Calculations with PBE, carried out in CP2K 2026.2, provide the minimum direct gap and mean nearest-neighbour distance of the 8 films with (100) faces listed in the table below.

| crystal | crystal structure | film | minimum direct gap (eV) | mean nearest-neighbour distance (Å) |
|---|---|---|---|---|
| SrAgSeF(100) | P4/nmm | 8.4 Å | 0.76 | 2.5434 |
| Al2GaP2N(100) | I-4m2 | 7.3 Å | 0.87 | 2.1144 |
| ZrSe2(100) | Pca2_1 | 10.0 Å | 0.96 | 2.6003 |
| AlGa2InO6(100) | – | 12 Å, In at the surface | 2.19 | 1.8845 |
| TiO2(100) | P4_2/mnm | 9.2 Å | 2.39 | 1.8545 |
| AlGaO3(100) | – | 12 Å, Al at the surface | 2.94 | 1.8626 |
| ZrO2(100) | – | 8 Å, O at the surface | 3.66 | 2.0221 |
| Al2O3(100) | – | 12 Å, Al at the surface | 4.48 | 1.7983 |

A tendency can be observed for the mean nearest-neighbour distance to be smaller in crystals whose minimum direct gap is larger, though not without exceptions. Compared with TiO2(100), ZrO2(100) has the larger minimum direct gap (3.66 eV against 2.39 eV) and nevertheless the larger mean nearest-neighbour distance (2.0221 Å against 1.8545 Å), contrary to the tendency. Averaged over the 5 crystals that contain oxygen, the minimum direct gap is 3.13 eV. For the others, the mean is 0.86 eV.